The table holds 13 crystals of two elements. It lists their degree of spin polarisation near the Fermi level, volume per atom, density of states near the Fermi level and maximum atomic spin moment. The unnamed code was used to compute these with PBEsol.

```
crystal,structure,degree of spin polarisation (%),volume per atom (Å³),DOS within 0.2 eV of the Fermi level (states/eV per atom),max. spin moment of an atom (μB)
GdAs,rock salt,35.2,24.42,0.11,6.9
FePd3,Cu3Au type,46.0,14.02,0.90,3.3
ThCo5,P6/mmm,69.1,13.52,1.50,1.4
Ni3Au2,R-3m,70.9,13.36,1.35,0.6
CoW,CsCl type,38.2,13.10,1.80,1.3
Fe3Sn,Fm-3m,33.0,12.93,0.85,2.6
Fe3Pt,P4/mmm,58.4,12.38,0.90,2.8
Mn3Ge,P6_3/mmc,52.3,11.49,1.29,1.5
Mn3Ga,Pm-3n,31.8,11.09,1.43,0.3
Fe2Ni,C2/m,9.1,10.85,0.96,2.4
MnFe5,P2/m,45.0,10.78,1.04,2.2
CrNi3,R-3m,17.7,10.54,1.49,0.3
CoSi,CsCl type,54.4,10.43,0.88,0.5
```

The maximum atomic spin moment mostly falls as the density of states near the Fermi level grows. A few crystals may break this pattern. An exception: Mn3Ge has a density of states near the Fermi level of 1.29 states/eV per atom, above the 0.88 states/eV per atom of CoSi. Its maximum atomic spin moment, 1.5 μB, is larger than the 0.5 μB of CoSi. Of all crystals here, CoW has the highest density of states near the Fermi level. Its value is 1.80 states/eV per atom. The lowest density of states near the Fermi level is that of GdAs, at 0.11 states/eV per atom.